### Crystals of space group P-3m1 and their volume per atom and density

This section treats 7 crystals of space group P-3m1. The table gives their volume per atom and density, each computed with N12 in VASP 6.6.1.

\begin{tabular}{lrr}
\hline
crystal & volume per atom (Å³) & density (g/cm³) \\
\hline
TaMo3N4 & 9.92 & 10.978 \\
TiMo3N4 & 9.63 & 8.441 \\
BaMg2N2 & 15.29 & 4.648 \\
BaMg2Sb2 & 31.37 & 4.546 \\
CaMn2P2 & 15.74 & 4.472 \\
BaMg2As2 & 26.07 & 4.278 \\
BaMg2P2 & 23.84 & 3.454 \\
\hline
\end{tabular}

A higher density tends to go with a smaller volume per atom in this table. Compare BaMg2Sb2 with BaMg2P2. The density of BaMg2Sb2 is higher (4.546 g/cm³ against 3.454 g/cm³), while its volume per atom is larger (31.37 Å³ against 23.84 Å³). What makes BaMg2Sb2 denser than BaMg2P2, in spite of its larger volume per atom, is the mean atomic mass. It amounts to 85.9 u for BaMg2Sb2 and to 49.6 u for BaMg2P2. Among these crystals, TaMo3N4 has the highest density, 10.978 g/cm³, and BaMg2P2 the lowest, 3.454 g/cm³.